Calculated Young's modulus and volume per atom of crystals of space group Pm-3m

The Young's modulus and volume per atom of 12 crystals of space group Pm-3m in this table come from GFN1-xTB calculations in tblite.

```
crystal   Young's modulus (GPa)  volume per atom (Å³)
Cu3AgBr4                     48                21.357
Ag4BrCl3                     24                22.623
V4C3N                       286                 8.652
B4PN3                       432                 7.020
Ga3InAs4                     74                19.048
TiGa3N4                     188                 9.959
Si4Ge3Sn                    111                18.845
ScGa3N4                     206                 9.774
Ti4CN3                      302                 9.373
TiIn3N4                     239                12.016
B4P3N                       324                 9.451
CuAg3Br4                     32                23.927
```

Crystals with a larger volume per atom mostly have a lower Young's modulus. B4P3N does not fit this trend. Its volume per atom is larger than that of V4C3N (9.451 Å³ against 8.652 Å³), yet its Young's modulus is higher (324 GPa against 286 GPa). Volume per atom ranges from 7.020 Å³ for B4PN3 to 23.927 Å³ for CuAg3Br4.